# Table of Fermi velocity, degree of spin polarisation near the Fermi level and maximum atomic spin moment for crystals that contain cobalt

The Fermi velocity, degree of spin polarisation near the Fermi level and maximum atomic spin moment were calculated for 8 crystals that contain cobalt. The method is PW91. The program is GPAW.

| crystal | structure | mean Fermi velocity (×10⁵ m/s) | degree of spin polarisation (%) | max. spin moment of an atom (μB) |
|---|---|---|---|---|
| FeCo | CsCl type | 3.87 | 55.9 | 2.77 |
| HfCo | CsCl type | 3.73 | 1.6 | 0.87 |
| CoGe | CsCl type | 3.64 | 37.0 | 0.75 |
| TiCo | CsCl type | 3.32 | 31.6 | 0.85 |
| CoCu | WC type | 3.31 | 65.2 | 1.69 |
| CoSi | CsCl type | 2.55 | 57.4 | 0.62 |
| CoPt | CsCl type | 2.52 | 85.9 | 1.94 |
| TiAl2Co | Heusler | 1.86 | 75.9 | 0.62 |

The degree of spin polarisation near the Fermi level and the Fermi velocity tend to move in opposite directions. A higher degree of spin polarisation near the Fermi level mostly goes with a lower Fermi velocity. The tendency does not hold for FeCo and TiCo. The degree of spin polarisation near the Fermi level of FeCo is higher (55.9 %, against 31.6 % for TiCo). Its Fermi velocity is higher (3.87 ×10⁵ m/s, against 3.32 ×10⁵ m/s). The Fermi velocity is highest for FeCo (3.87 ×10⁵ m/s) and lowest for TiAl2Co (1.86 ×10⁵ m/s).